**Calculated lattice parameter c, mean nearest-neighbour distance, density and band gap of crystals of space group R3m that contain arsenic**

This entry gives the calculated lattice parameter c, mean nearest-neighbour distance, density and band gap for 6 crystals of space group R3m that contain arsenic, obtained with RPBE in VASP.

| crystal | c (Å) | mean nearest-neighbour distance (Å) | density (g/cm³) | band gap (eV) |
|---|---|---|---|---|
| Ga2SbAs | 20.976 | 2.569 | 5.03 | 0.000 |
| AlBAsN | 16.448 | 1.813 | 4.09 | 0.423 |
| AlInAs2 | 20.849 | 2.548 | 4.46 | 0.319 |
| Al2SbAs | 20.925 | 2.561 | 3.79 | 0.378 |
| B2SbAs | 17.662 | 2.148 | 5.48 | 0.767 |
| In2SbAs | 22.502 | 2.762 | 5.17 | 0.000 |

A similar lattice parameter c does not mean a similar band gap: Ga2SbAs has 20.976 Å and 0.000 eV, AlInAs2 has 20.849 Å and 0.319 eV. The lattice parameter c and the band gap mostly run in opposite directions: a larger lattice parameter c usually comes with a smaller band gap. Against the trend, the band gap of Al2SbAs is larger than that of AlInAs2, 0.378 eV against 0.319 eV, although its lattice parameter c is larger, 20.925 Å against 20.849 Å. Volumes from RPBE tend to come out slightly larger than measured ones, which makes the densities slightly too low.